Computed effective hole masses of crystals that contain lithium

The values of effective hole masses below were calculated, not measured. They cover 10 crystals that contain lithium and were obtained with mBJ in VASP 6.6.1. These calculations start from structures already relaxed with PBE. Unlike the other columns, the mean atomic mass follows from the formula and was not calculated.

```json
[
  {"crystal": "LiMg6GaO8", "structure": "P4/mmm", "mean atomic mass (u)": 21.9, "hole mass (mₑ)": 1.808},
  {"crystal": "Li2Be2GeS", "structure": "P4mm", "mean atomic mass (u)": 22.8, "hole mass (mₑ)": 0.489},
  {"crystal": "LiNbS3", "structure": "R3c", "mean atomic mass (u)": 39.2, "hole mass (mₑ)": 0.872},
  {"crystal": "Li2AlGaGe2", "structure": "R3m", "mean atomic mass (u)": 42.6, "hole mass (mₑ)": 0.101},
  {"crystal": "NaLiSe2", "structure": "P6_3/mmc", "mean atomic mass (u)": 47.0, "hole mass (mₑ)": 0.881},
  {"crystal": "Li2HfWO6", "structure": "R3", "mean atomic mass (u)": 47.2, "hole mass (mₑ)": 2.857},
  {"crystal": "Li2HfWS6", "structure": "R3", "mean atomic mass (u)": 56.9, "hole mass (mₑ)": 1.182},
  {"crystal": "NaLiTe2", "structure": "P6_3/mmc", "mean atomic mass (u)": 71.3, "hole mass (mₑ)": 0.579},
  {"crystal": "Li2HfWSe6", "structure": "R3", "mean atomic mass (u)": 85.0, "hole mass (mₑ)": 1.258},
  {"crystal": "LiCuHgI4", "structure": "P222", "mean atomic mass (u)": 111.2, "hole mass (mₑ)": 1.803}
]
```

For the effective hole mass, Li2AlGaGe2 marks the low end of the table and Li2HfWO6 the high end. The effective hole mass and the mean atomic mass show no clear relation in this table. LiMg6GaO8 and LiCuHgI4 have nearly the same effective hole mass, 1.808 mₑ and 1.803 mₑ. Their mean atomic mass differs clearly: 21.9 u against 111.2 u. The effective hole mass in Li2HfWO6 2.857 mₑ, Li2HfWS6 1.182 mₑ, Li2HfWSe6 1.258 mₑ is not monotonic. Yet only one element changes, down its group.